**Table of volume per atom and shear modulus for crystals of space group Pmm2 that contain selenium**

Below are volume per atom and shear modulus of 11 crystals of space group Pmm2 that contain selenium. All values were calculated in LAMMPS with Stillinger-Weber.

| crystal | volume per atom (Å³) | shear modulus (GPa) |
|---|---|---|
| Cd4Te3Se | 32.311 | 21.9 |
| Cd4Hg4Te6SeS | 31.795 | 18.2 |
| Cd3HgTe2Se2 | 30.761 | 21.9 |
| Cd4TeSe3 | 29.159 | 27.4 |
| ZnCd3Te2SeS | 28.553 | 26.6 |
| Cd4TeSe2S | 28.394 | 28.6 |
| ZnHgTeSe | 28.006 | 20.5 |
| Zn2Cd2TeSe3 | 26.560 | 29.3 |
| Hg4SeS3 | 25.836 | 22.7 |
| Zn3CdTeSe3 | 25.381 | 30.7 |
| Zn4Te2SeS | 24.935 | 32.6 |

Where the shear modulus is higher, the volume per atom is mostly smaller. Cd4TeSe3 is an exception: its shear modulus is higher than that of ZnHgTeSe (27.4 GPa against 20.5 GPa), yet its volume per atom is larger (29.159 Å³ against 28.006 Å³). The shear modulus ranges from 18.2 GPa for Cd4Hg4Te6SeS to 32.6 GPa for Zn4Te2SeS. For the 4 crystals that contain mercury, the shear modulus averages 20.8 GPa. The remaining crystals average 28.2 GPa.

Some of these crystals exist only on paper, and calculations of this kind do not show which can be made.